**Computed electron affinity, ionisation energy and minimum direct gap for films that contain oxygen**

Calculations with PBE in GPAW 26.7.0 have now been completed for 11 films that contain oxygen, and the table presents the resulting electron affinity, ionisation energy and minimum direct gap. Structural relaxation had been carried out in advance with PBEsol, and the resulting geometries were used as given.

| crystal | crystal structure | film | electron affinity (eV) | ionisation energy (eV) | minimum direct gap (eV) |
|---|---|---|---|---|---|
| GeO2(0001) | P3_221 | 5.7 Å | 5.961 | 8.130 | 2.2 |
| SiO2(100) | P4_12_12 | 7.6 Å | 2.281 | 7.988 | 5.7 |
| SnSiO4(100) | Pmn2_1 | 5.9 Å | 5.898 | 7.252 | 1.4 |
| Mg2SnO4(010) | Pbam | 14.7 Å | 3.844 | 6.802 | 3.0 |
| LaTaSi2O8(100) | I-4m2 | 3.4 Å | 4.814 | 6.667 | 1.9 |
| MgCdSnO4(010) | – | 10 Å, Mg at the surface | 5.288 | 6.663 | 1.4 |
| Al3GaO6(0001) | – | 9 Å, Ga at the surface | 2.332 | 6.294 | 4.0 |
| ZrHfO4(010) | Pmmn | 3.6 Å | 2.408 | 6.059 | 3.7 |
| RbSO2F(001) | P2_1/m | 6.8 Å | 1.623 | 6.038 | 4.4 |
| ZnO(001) | rock salt | 4.3 Å | 4.326 | 5.171 | 2.3 |
| ZrO2(001) | – | 8 Å, Zr at the surface | 2.342 | 5.159 | 2.9 |

On the whole, electron affinity and minimum direct gap move in opposite directions across the table, although individual crystals depart from this. GeO2(0001) and MgCdSnO4(010) form an exception: the larger electron affinity belongs to GeO2(0001) (5.961 eV, compared with 5.288 eV), whereas its minimum direct gap (2.2 eV) is larger than that of MgCdSnO4(010) (1.4 eV). The 3 crystals that contain tin have a mean minimum direct gap of 1.9 eV, compared with 3.4 eV for the others.